## Data set: elastic constant C12, elastic constant C11 and formation energy of crystals that contain gallium

SIESTA was used with PBEsol to calculate the elastic constant C12, elastic constant C11 and formation energy of the 12 crystals that contain gallium tabulated below. The column giving mean atomic mass is obtained from each formula and is not an outcome of the calculations.

| crystal | mean atomic mass (u) | C12 (GPa) | C11 (GPa) | formation energy (eV/atom) |
|---|---|---|---|---|
| GaRu3 (Cu3Au type) | 93.2 | 244.97 | 310 | 0.172 |
| GaFe3 (Cu3Au type) | 59.3 | 183.81 | 227 | -0.121 |
| Ga2CO (P-6m2) | 41.9 | 154.86 | 237 | -0.398 |
| GaBiO3 (P6_3/mmc) | 65.3 | 122.56 | 174 | -1.504 |
| AlGaPN (P3m1) | 35.4 | 76.27 | 197 | -0.586 |
| Mg2GaCuSe4 (I-42m) | 62.2 | 48.14 | 68 | -0.794 |
| Ga2SiSe (I-42d) | 61.6 | 47.74 | 90 | -0.242 |
| YGa3 (Cu3Au type) | 74.5 | 45.25 | 130 | -0.589 |
| NaGaSe2 (I4/mcm) | 62.7 | 30.46 | 46 | -0.885 |
| KAl2Ga (F-43m) | 40.7 | 28.93 | 54 | 0.249 |
| LiGaSe2 (I-42d) | 58.7 | 24.80 | 53 | -0.913 |
| KGa3 (Fm-3m) | 62.1 | 21.64 | 41 | 0.098 |

There is a broad tendency for a higher elastic constant C12 to go with a higher elastic constant C11. The trend does not hold for Mg2GaCuSe4 and YGa3. Although Mg2GaCuSe4 has the higher elastic constant C12 of the two (48.14 GPa versus 45.25 GPa), its elastic constant C11 of 68 GPa is lower than that of YGa3 (130 GPa). The highest elastic constant C12 in the table belongs to GaRu3 (244.97 GPa), and the lowest to KGa3 (21.64 GPa). Of the crystals in the table, 4 contain selenium. Their mean elastic constant C12 is 37.79 GPa, whereas the others average 109.79 GPa.